### Defect formation energy, maximum gap near the Fermi level and maximum shift of a host atom of point defects in crystals that contain silicon

Here we collect the defect formation energy, maximum gap near the Fermi level and maximum shift of a host atom of 10 point defects in crystals that contain silicon. Every value was calculated with PBE, using GPAW 26.7.0.

| crystal | crystal structure | defect | defect formation energy (eV) | max. gap near the Fermi level (eV) | max. shift of a host atom (Å) |
|---|---|---|---|---|---|
| SiC | P6_3mc | Li interstitial, cell of 33 atoms | 2.64 | 2.1 | 0.074 |
| Ge2SiN4 | Cc | Si vacancy, cell of 27 atoms | 9.56 | 1.4 | 0.245 |
| SiS2 | I-42d | Si interstitial, cell of 31 atoms | 3.06 | 1.4 | 1.007 |
| Si6GeC5 | P31m | H interstitial, cell of 37 atoms | 2.12 | 0.7 | 0.053 |
| Si7Ge3 | Cm | Ge-on-Si antisite (site 4 of 7), cell of 30 atoms | -0.02 | 0.6 | 0.044 |
| Si7Ge | P-43m | Si-on-Ge antisite, cell of 32 atoms | -0.09 | 0.5 | 0.043 |
| SiGe2 | P3m1 | Si-on-Ge antisite (site 8 of 8), cell of 36 atoms | 0.02 | 0.4 | 0.046 |
| Si4Ge5Sn | Cm | Sn-on-Si antisite (site 4 of 4), cell of 30 atoms | 0.21 | 0.3 | 0.190 |
| Si3Ge5 | P-43m | Ge interstitial, cell of 33 atoms | 3.57 | 0.3 | 0.152 |
| SiGe | Pmma | Li interstitial, cell of 33 atoms | 0.29 | 0.3 | 0.088 |

The maximum shift of a host atom and the defect formation energy mostly go up together in this table: a larger maximum shift of a host atom usually comes with a higher defect formation energy. The Sn-on-Si antisite in Si4Ge5Sn goes against this: its maximum shift of a host atom is larger than that of the Li interstitial in SiC (0.190 Å against 0.074 Å), yet its defect formation energy is lower (0.21 eV against 2.64 eV). Of all the crystals in the table, the Si interstitial in SiS2 has the largest maximum shift of a host atom at 1.007 Å, while the Si-on-Ge antisite in Si7Ge has the smallest maximum shift of a host atom at 0.043 Å. We treat the defects as neutral, with energies given for exchange of atoms with the pure elements.